Calculated change in volume per atom and distance to the site's neighbours of arsenic-doped crystals

For 15 arsenic-doped crystals, the change in volume per atom and distance to the site's neighbours given below were calculated at the PBE level using GPAW 26.7.0.

```json
[
  {"crystal": "Li3SbTe4", "crystal structure": "P-43m", "defect": "As-doped, cell of 32 atoms", "change in volume (%)": -1.63, "mean distance to neighbours (Å)": 2.746},
  {"crystal": "Cd5HgTe3S3", "crystal structure": "P3m1", "defect": "As-doped, cell of 36 atoms", "change in volume (%)": -1.42, "mean distance to neighbours (Å)": 2.605},
  {"crystal": "GaSb", "crystal structure": "zinc blende", "defect": "As-doped, cell of 32 atoms", "change in volume (%)": -1.33, "mean distance to neighbours (Å)": 2.546},
  {"crystal": "Si5Ge", "crystal structure": "P3m1", "defect": "As-doped, cell of 36 atoms", "change in volume (%)": -0.17, "mean distance to neighbours (Å)": 2.442},
  {"crystal": "Si11Ge", "crystal structure": "C2", "defect": "As-doped, cell of 36 atoms", "change in volume (%)": 0.06, "mean distance to neighbours (Å)": 2.451},
  {"crystal": "Si13Ge", "crystal structure": "R3m", "defect": "As-doped, cell of 42 atoms", "change in volume (%)": 0.11, "mean distance to neighbours (Å)": 2.456},
  {"crystal": "Co4Si3Ge", "crystal structure": "R3", "defect": "As-doped, cell of 32 atoms", "change in volume (%)": 0.14, "mean distance to neighbours (Å)": 2.595},
  {"crystal": "SiGe", "crystal structure": "P-3m1", "defect": "As-doped, cell of 48 atoms", "change in volume (%)": 0.22, "mean distance to neighbours (Å)": 2.471},
  {"crystal": "Si", "crystal structure": "Ia-3", "defect": "As-doped, cell of 32 atoms", "change in volume (%)": 0.23, "mean distance to neighbours (Å)": 2.460},
  {"crystal": "BP", "crystal structure": "I-4m2", "defect": "As-doped, +1.6% biaxial strain in the (001) plane, cell of 32 atoms", "change in volume (%)": 0.51, "mean distance to neighbours (Å)": 2.066},
  {"crystal": "Si3Ge5", "crystal structure": "P3m1", "defect": "As-doped, cell of 32 atoms", "change in volume (%)": 0.54, "mean distance to neighbours (Å)": 2.505},
  {"crystal": "SiGe2Sn", "crystal structure": "P3m1", "defect": "As-doped, cell of 36 atoms", "change in volume (%)": 0.61, "mean distance to neighbours (Å)": 2.616},
  {"crystal": "TaCu3S4", "crystal structure": "P-43m", "defect": "As-doped, cell of 32 atoms", "change in volume (%)": 0.66, "mean distance to neighbours (Å)": 2.468},
  {"crystal": "AlIn4P5", "crystal structure": "R3m", "defect": "As-doped, cell of 30 atoms", "change in volume (%)": 0.74, "mean distance to neighbours (Å)": 2.626},
  {"crystal": "SiGe3", "crystal structure": "P3m1", "defect": "As-doped, cell of 36 atoms", "change in volume (%)": 1.00, "mean distance to neighbours (Å)": 2.550}
]
```

- Within this set, the change in volume per atom shows no consistent dependence on the distance to the site's neighbours.
- With distance to the site's neighbours values of 2.605 Å and 2.595 Å, As-doped Cd5HgTe3S3 and As-doped Co4Si3Ge are close in this respect. Their change in volume per atom, however, is -1.42 % and 0.14 % respectively.
- Of all entries, the distance to the site's neighbours is largest for As-doped Li3SbTe4, at 2.746 Å, and smallest for As-doped BP, at 2.066 Å.